## Sheets that contain bismuth: calculated ionisation energy, band gap and electron affinity

We calculate the ionisation energy, band gap and electron affinity of 10 sheets that contain bismuth with LDA in VASP, and the table below gives the results. These calculations start from structures that we relax beforehand with PBE+D3(BJ).

| crystal | form | ionisation energy (eV) | band gap (eV) | electron affinity (eV) |
|---|---|---|---|---|
| BiSb3Te6 | 2 layers | 4.998 | 0.363 | 4.636 |
| Bi2Te2S | 2 layers | 5.333 | 0.495 | 4.838 |
| Bi4Te5Se | single layer | 5.573 | 0.828 | 4.744 |
| Bi4TeSe5 | 2 layers | 5.747 | 0.410 | 5.337 |
| NbBiSe2S2 | single layer | 5.751 | 0.246 | 5.505 |
| Bi2TeSe2 | parallel, Se over Bi | 5.763 | 0.727 | 5.037 |
| BiSbS3 | 3 layers | 6.000 | 0.489 | 5.511 |
| BiI3 | 2 layers | 6.583 | 2.317 | 4.266 |
| BiSbN2F2 | single layer | 6.750 | 1.701 | 5.049 |
| NaBiCl4 | 2 layers | 7.722 | 2.613 | 5.109 |

NbBiSe2S2 gives the smallest band gap we find in this table, 0.246 eV, while NaBiCl4 gives the largest band gap, 2.613 eV. In most cases, a larger band gap goes with a higher ionisation energy. Bi2Te2S and NbBiSe2S2 go against this tendency: Bi2Te2S has the larger band gap (0.495 eV against 0.246 eV), yet its ionisation energy is lower, 5.333 eV against 5.751 eV. The comparison of Bi4Te5Se with BiSbS3 gives a further exception. Although Bi4Te5Se has the larger band gap, with 0.828 eV against 0.489 eV, its ionisation energy (5.573 eV) is lower than the value for BiSbS3 (6.000 eV). We split the table into the 5 crystals that contain tellurium and the others. The mean band gap is 0.565 eV for the first group and 1.473 eV for the second.